## Crystals that contain copper and their shear modulus, elastic constant C33, volume per atom and elastic constant C11

So what's in the table: 17 crystals that contain copper, with shear modulus, elastic constant C33, volume per atom and elastic constant C11 for each, worked out using PET-MAD-S 1.6 in UPET.

```
crystal             shear modulus (GPa)  C33 (GPa)  volume per atom (Å³)  C11 (GPa)
InCuSe2 (P-4m2)                    21.2       74.0                 24.57      96.53
MgCu2GeSe4 (I-42m)                 22.2       75.1                 22.70      77.18
Ba2Cu2AsP (P-6m2)                  36.1       91.8                 24.23     110.41
MgV3Cu3Pd (P4mm)                   47.4      145.7                 13.55     162.25
Nb2CuAuSi4 (P-4m2)                 81.1      218.3                 14.84     244.20
Al2CdCu (P-3m1)                    29.0      134.9                 18.62     135.92
TiZnCu2S4 (I-42m)                  21.0       98.2                 18.82     100.00
TiCu2HgTe4 (I-42m)                 12.7       65.5                 29.03      60.91
MgCu4S5 (I-4)                      16.9       98.2                 18.19     101.48
Cu2HgSnTe4 (I-4)                   17.1       59.3                 30.38      60.19
Sc2CuAg (P4mm)                     33.7       89.3                 18.95     102.42
RbCu4Te3 (P4/mmm)                   9.1       49.5                 23.86      57.87
Cu3SeS2 (P3m1)                     20.3      133.0                 18.13     111.96
YNbCu2Si4 (P4mm)                   78.5      183.9                 15.76     195.97
LiCu3Sn2 (P-3m1)                   18.6      140.5                 17.94      86.71
V3ZnCu3Pd (P4mm)                   58.6      189.5                 12.88     190.03
Cu2AgAsSe4 (I-42m)                 17.8       70.4                 22.81      76.83
```

Roughly speaking, crystals with a higher elastic constant C33 tend to have a higher elastic constant C11 too. It doesn't hold for LiCu3Sn2 compared with Ba2Cu2AsP. Its elastic constant C33 is higher (140.5 GPa against 91.8 GPa), yet its elastic constant C11, at 86.71 GPa, is lower than that of Ba2Cu2AsP, at 110.41 GPa. The highest elastic constant C11 in the table belongs to Nb2CuAuSi4, at 244.20 GPa, and the lowest to RbCu4Te3, at 57.87 GPa.